# Sheets that contain germanium: band gap and ionisation energy

Table contents: band gap and ionisation energy of 11 sheets that contain germanium, from PBEsol calculations performed with Quantum ESPRESSO. Input structures were relaxed with PBE in a separate step.

```
crystal   band gap (eV)  ionisation energy (eV)
GeTe               0.82                     4.3
GeC                2.04                     4.9
GeSiC2             2.26                     5.0
GeAs               1.34                     5.3
Ge2AsP             1.45                     5.4
GeSnO2             2.89                     5.5
GeP                1.54                     5.7
GeO                2.99                     5.7
Si2GeP3            1.70                     5.8
GeSn2Se6           0.45                     5.9
GeSn2S6            1.20                     6.7
```

No clear relation between band gap and ionisation energy is apparent in this set. Among the listed crystals, band gap is largest for GeO (2.99 eV) and smallest for GeSn2Se6 (0.45 eV).